Here we report the electron affinity, minimum direct gap and ionisation energy for 16 films with (0001) faces, all calculated with HSE06@PBE using GPAW. The calculations start from structures already relaxed with PBE.

```
crystal,crystal structure,film,electron affinity (eV),minimum direct gap (eV),ionisation energy (eV)
La2O3(0001),P-3m1,6.2 Å,1.35,5.5,6.743
SiO2(0001),P3_121,7.3 Å,4.42,5.4,9.832
MgO(0001),–,"11 Å, Mg at the surface",1.98,4.9,6.863
Al2GaBiO6(0001),–,"9 Å, Bi at the surface",0.94,4.8,5.666
AlN(0001),P6_3/mmc,14.6 Å,1.68,4.4,5.999
GeO2(0001),P3_121,7.7 Å,5.42,4.3,9.632
Ga2O3(0001),R-3c,4.5 Å,3.58,3.9,7.476
Y2O3(0001),R-3c,5.1 Å,1.09,3.8,4.563
Si3N4(0001),–,"7 Å, N at the surface",3.41,3.3,6.669
YGa3O6(0001),–,"9 Å, Y at the surface",0.98,3.1,3.910
Si15P2N18(0001),–,"7 Å, P at the surface",3.93,3.0,6.696
SnO2(0001),P3_221,6.4 Å,6.48,2.9,9.334
Si(0001),P6_3/mmc,"6.4 Å, H-capped",3.27,2.4,5.116
Ge3N4(0001),–,"8 Å, N at the surface",4.92,1.9,6.784
SrCd2P2(0001),P-3m1,14.6 Å,3.24,1.4,4.624
K3P(0001),P6_3/mmc,5.1 Å,1.73,0.9,2.487
```

- Crystals with a higher ionisation energy mostly have a larger electron affinity as well.
- Compare La2O3(0001) with Si(0001): La2O3(0001) has a higher ionisation energy (6.743 eV against 5.116 eV), and still its electron affinity is smaller (1.35 eV against 3.27 eV).
- Averaged over the 3 crystals that contain phosphorus, the ionisation energy comes to 4.602 eV. The other crystals give a mean of 6.814 eV.
- Nearly equal ionisation energies (6.743 eV for La2O3(0001), 6.784 eV for Ge3N4(0001)) go with clearly different electron affinities (1.35 eV and 4.92 eV).